The table below lists the maximum gap near the Fermi level, defect formation energy and maximum atomic spin moment of 8 point defects in crystals that contain bromine, all calculated with PBE+D3(BJ) in the unnamed plane-wave code.

```
crystal    crystal structure                                      defect  max. gap near the Fermi level (eV)  defect formation energy (eV)  max. spin moment of an atom (μB)
BeBr2                   Ibam            F interstitial, cell of 31 atoms                               5.143                         -1.04                             0.125
CdBr2                   R-3m                Cd vacancy, cell of 35 atoms                               2.738                          1.39                             0.178
ZrHfBr8                   P2  Br vacancy (site 4 of 4), cell of 29 atoms                               2.179                          3.58                             0.260
HfBrN                   Pmmn                Br vacancy, cell of 23 atoms                               1.613                          4.15                             0.057
Te6Br2O11               Cmcm            O interstitial, cell of 39 atoms                               1.051                          2.11                             1.259
Ta2Br5Cl3                 Cm  Br vacancy (site 2 of 3), cell of 29 atoms                               0.799                          2.35                             0.206
VBrCl                     Cm                Br vacancy, cell of 35 atoms                               0.671                          3.73                             2.416
Nb2Br5Cl3                 Cm                Nb vacancy, cell of 29 atoms                               0.519                          3.81                             0.446
```

Among the entries, the F interstitial in BeBr2 has the largest maximum gap near the Fermi level at 5.143 eV, while the Nb vacancy in Nb2Br5Cl3 has the smallest, at 0.519 eV. There is a general tendency for the maximum gap near the Fermi level to be smaller in crystals whose maximum atomic spin moment is larger. The Cd vacancy in CdBr2 and the Br vacancy in HfBrN go against this: the Cd vacancy in CdBr2 has the larger maximum atomic spin moment of the two (0.178 μB against 0.057 μB), yet its maximum gap near the Fermi level is larger (2.738 eV against 1.613 eV). The energies listed are for neutral defects, where atoms are exchanged with the pure elements.